Point defects in crystals that contain tellurium: maximum gap near the Fermi level and maximum shift of a host atom

Values of maximum gap near the Fermi level and maximum shift of a host atom are given for 11 point defects in crystals that contain tellurium. All were calculated with r2SCAN+rVV10 in VASP.

<table>
<tr><th>crystal</th><th>crystal structure</th><th>defect</th><th>max. gap near the Fermi level (eV)</th><th>max. shift of a host atom (Å)</th></tr>
<tr><td>SnSb2Te4</td><td>R-3m</td><td>O interstitial, cell of 29 atoms</td><td>0.37</td><td>0.6</td></tr>
<tr><td>GeBi2Te4</td><td>R3m</td><td>Ge vacancy, cell of 27 atoms</td><td>0.44</td><td>0.3</td></tr>
<tr><td>Ge2Bi2Te5</td><td>P-3m1</td><td>Te vacancy (next to 6 Ge), cell of 35 atoms</td><td>0.34</td><td>0.2</td></tr>
<tr><td>ScGeBi3Te7</td><td>P3m1</td><td>Te vacancy (site 4 of 7), cell of 35 atoms</td><td>0.38</td><td>0.3</td></tr>
<tr><td>W2Te2SeS</td><td>P3m1</td><td>W-on-Te antisite (site 2 of 2), cell of 24 atoms</td><td>0.45</td><td>0.2</td></tr>
<tr><td>WMo3Te6Se2</td><td>Pm</td><td>Te-on-Se antisite (next to 1 Mo and 2 W), cell of 24 atoms</td><td>0.86</td><td>0.1</td></tr>
<tr><td>GeSb2Te4</td><td>R3m</td><td>Sb-on-Ge antisite, cell of 28 atoms</td><td>0.21</td><td>0.2</td></tr>
<tr><td>MoTeSe</td><td>Cm</td><td>Te vacancy (site 1 of 4), cell of 23 atoms</td><td>0.34</td><td>0.2</td></tr>
<tr><td>ZrPtTeS3</td><td>P3m1</td><td>Zr vacancy, cell of 23 atoms</td><td>0.57</td><td>0.6</td></tr>
<tr><td>Mo4Te5Se3</td><td>Pm</td><td>Se vacancy (site 2 of 3), cell of 23 atoms</td><td>0.21</td><td>0.1</td></tr>
<tr><td>W2TeSe3</td><td>P3m1</td><td>Se-on-Te antisite (site 1 of 2), cell of 36 atoms</td><td>0.68</td><td>0.1</td></tr>
</table>

Between maximum gap near the Fermi level and maximum shift of a host atom there is no evident correlation here. Splitting the table into the 3 crystals that contain tungsten and the rest gives a mean maximum gap near the Fermi level of 0.66 eV for the first group and 0.36 eV for the second.